Crystals of space group P4/mbm compared by lattice parameter a and formation energy

Using the unnamed code and the HSE06 method, we computed the lattice parameter a and formation energy for 10 crystals of space group P4/mbm, and the table gathers them in one place.

```
crystal   a (Å)  formation energy (eV/atom)
Ti2TaSi2   6.66                      -0.849
Ti2WSi2    6.49                      -0.741
Hf3B2      6.46                      -0.442
Ti2VSi2    6.41                      -0.795
PbSeS      6.30                      -0.333
SnSeS      6.24                      -0.163
Nb3B2      6.18                      -0.788
GeSeS      6.00                       0.066
SiSeS      5.91                       0.325
NiPdB      5.16                      -0.139
```

Of all the crystals in the table, SiSeS has the highest formation energy, at 0.325 eV/atom, and Ti2TaSi2 has the lowest, at -0.849 eV/atom. Crystals with a larger lattice parameter a tend to have a lower formation energy. Compare Ti2WSi2 and Ti2VSi2: the lattice parameter a is larger for Ti2WSi2 (6.49 Å, against 6.41 Å), while the formation energy is higher (-0.741 eV/atom, against -0.795 eV/atom). If we separate the 4 crystals that contain sulfur from the rest, the mean formation energy comes to -0.026 eV/atom for that group and -0.626 eV/atom for the others.